**Results for crystals that contain germanium: band gap and effective electron mass**

Below are the band gap and effective electron mass of 10 crystals that contain germanium. They were calculated with VASP, using mBJ. The crystal structures had been relaxed with r2SCAN before these calculations. The mean atomic mass followed from the formula and was not part of the calculated results.

```
crystal               band gap (eV)  electron mass (mₑ)  mean atomic mass (u)
Zn2GeSn2O8 (C2/m)              3.57               0.389                  43.8
ZnGeAsP (I2_12_12_1)           1.62               0.251                  61.0
Si5Ge2PbC4 (R3)                0.64               0.635                  45.1
HfIn4Si2GeO14 (Cm)             4.65               0.447                  45.0
Zn2GePb2O8 (C2/m)              1.88               0.342                  57.4
MgHfCdGeO6 (R3)                5.05               0.420                  48.4
Zr2SiGeO8 (Pmmm)               2.71               0.599                  34.3
Sc2HfGeO7 (Cm)                 5.71               2.371                  41.2
GeSn2N4 (P2_1/m)               1.75               0.210                  52.3
SiGeO4 (Cc)                    7.17               0.675                  27.5
```

Mean atomic mass and effective electron mass tended to move in opposite directions: where the mean atomic mass was higher, the effective electron mass was mostly smaller. Si5Ge2PbC4 was an exception when compared with Zn2GeSn2O8. Its mean atomic mass was higher, 45.1 u against 43.8 u, and yet its effective electron mass was larger, 0.635 mₑ against 0.389 mₑ. Sc2HfGeO7 had the largest effective electron mass in the table (2.371 mₑ), and GeSn2N4 had the smallest effective electron mass (0.210 mₑ).